### Crystals of space group R3m: density, density of states near the Fermi level and volume per atom

This page collects 8 crystals of space group R3m together with their density, density of states near the Fermi level and volume per atom, which we calculated with PBE using VASP 6.6.1. Volumes from PBE are usually a little larger than measured values, so the densities here are likely slightly too low.

```
crystal    density (g/cm³)  DOS within 0.2 eV of the Fermi level (states/eV per atom)  volume per atom (Å³)
TaWSiC                12.3                                                        0.7                 13.69
AlAuN2                 8.3                                                        0.6                 12.66
ZnSnBiSb               7.6                                                        0.5                 28.28
In2B3Sb4P              5.8                                                        0.4                 22.30
SiSn3Pb                5.7                                                        0.2                 34.43
CuSbTe2                5.6                                                        0.4                 32.59
TiAl2Cu                4.5                                                        0.6                 15.36
Al2AsN                 3.6                                                        0.2                 16.31
```

Crystals with a larger volume per atom mostly have a lower density of states near the Fermi level, although the trend is not strict. One exception to this is ZnSnBiSb, which has a larger volume per atom than Al2AsN (28.28 Å³ against 16.31 Å³), yet its density of states near the Fermi level of 0.5 states/eV per atom is higher than the 0.2 states/eV per atom of Al2AsN.